### Crystals of space group P-3m1 that contain carbon: mean nearest-neighbour distance and density

The following 7 crystals of space group P-3m1 that contain carbon were calculated with PBEsol in ABINIT 10.8.3, and the table reports their mean nearest-neighbour distance and density. Unlike the other columns, the mean atomic mass is obtained from the formula rather than from the calculations.

| crystal | mean nearest-neighbour distance (Å) | mean atomic mass (u) | density (g/cm³) |
|---|---|---|---|
| Si5C | 2.160 | 25 | 2.4 |
| K2PtC2 | 2.099 | 59 | 4.2 |
| Ta2CrC3 | 2.147 | 75 | 12.2 |
| Rb2PtC2 | 2.155 | 78 | 5.0 |
| Ta2WC3 | 2.200 | 97 | 15.0 |
| Cs2PtC2 | 2.212 | 97 | 5.7 |
| SnPb3C2 | 2.118 | 127 | 8.8 |

The mean atomic masses and mean nearest-neighbour distances listed here do not follow each other in any evident way. The largest mean nearest-neighbour distance in the table belongs to Cs2PtC2 (2.212 Å), and the smallest to K2PtC2 (2.099 Å).